For 16 chromium-doped crystals, the change in volume per atom, distance to the site's neighbours and substitution energy were calculated with SevenNet-0 using SevenNet 0.13.0, and the results are given below.

| crystal | crystal structure | defect | change in volume (%) | mean distance to neighbours (Å) | substitution energy (eV) |
|---|---|---|---|---|---|
| FeCo2Ni | P4/mmm | Cr-doped, cell of 32 atoms | -0.13 | 2.4789 | -0.1 |
| ReW6 | C2/m | Cr-doped, cell of 28 atoms | -0.64 | 2.6715 | 0.1 |
| BaAl9Fe2 | P6/mmm | Cr-doped, cell of 24 atoms | 1.45 | 2.5090 | 1.3 |
| ZnS | wurtzite | Cr-doped, cell of 36 atoms | 0.37 | 2.3705 | 1.1 |
| V6FeNi | Pm-3 | Cr-doped, cell of 32 atoms | 0.38 | 2.6230 | 0.2 |
| Nb3Sn | Pm-3n | Cr-doped, cell of 32 atoms | -0.67 | 3.0697 | 0.6 |
| WMo2 | CdI2 type | Cr-doped, cell of 27 atoms | -0.89 | 2.6961 | 0.0 |
| Cu2ZnSnS4 | I-4 | Cr-doped, cell of 32 atoms | -2.10 | 2.2694 | -0.2 |
| Sc2MnSe4 | I4_1/amd | Cr-doped, cell of 28 atoms | -0.01 | 2.5263 | 0.7 |
| SnSeS | Imma | Cr-doped, cell of 24 atoms | -2.40 | 2.4651 | -0.7 |
| NiSi2 | fluorite | Cr-doped, cell of 48 atoms | 0.33 | 2.3688 | 0.7 |
| LaFeSi | P4/nmm | Cr-doped, cell of 24 atoms | 0.27 | 2.3920 | 0.7 |
| Ni3S4 | Fd-3m | Cr-doped, cell of 28 atoms | 1.04 | 2.1938 | 0.2 |
| InMo3Se3 | P6_3/m | Cr-doped, cell of 28 atoms | -0.63 | 2.6427 | 0.5 |
| Ta | bcc | Cr-doped, cell of 32 atoms | -1.02 | 2.7621 | 0.3 |
| WSiC2 | P6_3mc | Cr-doped, cell of 32 atoms | -1.79 | 1.9982 | -0.5 |

Crystals with a higher substitution energy mostly have a larger change in volume per atom as well. An exception is Cr-doped Sc2MnSe4, whose substitution energy of 0.7 eV is higher than that of Cr-doped Ni3S4 (0.2 eV), while its change in volume per atom, -0.01 %, is smaller than that of Cr-doped Ni3S4, 1.04 %. The comparison of Cr-doped Ta and Cr-doped FeCo2Ni gives one more exception. For Cr-doped Ta, the substitution energy is 0.3 eV and the change in volume per atom is -1.02 %, while for Cr-doped FeCo2Ni they are -0.1 eV and -0.13 %, so here the higher substitution energy comes with a change in volume per atom that is smaller. Cr-doped BaAl9Fe2 has the highest substitution energy in the table, 1.3 eV, and Cr-doped SnSeS has the lowest, -0.7 eV. Grouping the crystals shows that the 3 which contain tungsten reach a mean substitution energy of -0.1 eV, against 0.4 eV for the others.